### Crystals of space group P-3m1: bulk modulus and elastic constant C33

This table holds calculated bulk modulus and elastic constant C33 for 18 crystals of space group P-3m1. The method is PBEsol, and the program is VASP.

```
crystal   bulk modulus (GPa)  C33 (GPa)
SrMg2Sb2                  41      67.55
In3Te2S                   51      60.77
BaCd2As2                  51      85.32
AlIn2Sb3                  59      67.04
Cd3Te2Se                  61      88.04
Si2Sn                     68     145.49
Ag2PbS2                   71      99.26
CaBe2As2                  75     147.06
InCu2Ag                  106     181.14
InCu2Au                  116     198.92
Ni2RuSi6                 162     297.49
LaYAl2O6                 168     271.48
LaSc2N3                  171     372.83
ZrSi2N3                  249     462.92
ZrTaN2                   290     658.79
HfNb2C3                  298     537.44
HfMoN2                   315     739.91
SiC5                     322     889.32
```

The elastic constant C33 is highest for SiC5, at 889.32 GPa, and lowest for In3Te2S, at 60.77 GPa. The bulk modulus is mostly higher where the elastic constant C33 is higher. Against this tendency, the elastic constant C33 of SrMg2Sb2 exceeds that of In3Te2S (67.55 GPa against 60.77 GPa), while its bulk modulus is lower: 41 GPa against 51 GPa. Mean elastic constant C33: 558.61 GPa for the 4 crystals that contain nitrogen, 224.02 GPa for the rest.